The table below lists the maximum atomic spin moment and band gap on the k-point mesh of 11 crystals of four elements, as calculated with r2SCAN in VASP 6.6.1. Prior to these calculations, the structures had been relaxed using PBE+U. Zero stands for any gap under 0.1 eV. The mean atomic mass listed for each crystal is fixed by its formula rather than computed.

| crystal | structure | max. spin moment of an atom (μB) | mean atomic mass (u) | gap on the k-point mesh (eV) |
|---|---|---|---|---|
| Li2Mn2BiO6 | C2/m | 3.67 | 39 | 0.5 |
| Cr8Fe3CoO16 | P-4m2 | 3.59 | 32 | 0.0 |
| Na2TaFe3O8 | C2/m | 4.12 | 37 | 1.0 |
| SrMnCuF7 | C2 | 3.75 | 34 | 1.0 |
| K4ZnFe3F12 | Amm2 | 3.70 | 31 | 0.0 |
| CsLiMnO3 | Cmcm | 2.71 | 40 | 1.3 |
| Sr3CaV2O9 | P-62c | 0.00 | 37 | 2.3 |
| K2LiCo3F12 | C2/m | 3.22 | 27 | 1.2 |
| CdNiCuF6 | P-31c | 1.77 | 39 | 0.0 |
| Zr2CoCu2F14 | C2/m | 2.82 | 33 | 0.0 |
| CaV3NiO10 | P-1 | 1.69 | 27 | 0.7 |

Of the crystals listed, Na2TaFe3O8 has the largest maximum atomic spin moment, 4.12 μB, and Sr3CaV2O9 has the smallest maximum atomic spin moment, 0.00 μB. No tendency linking the maximum atomic spin moment to the band gap on the k-point mesh could be identified from these data.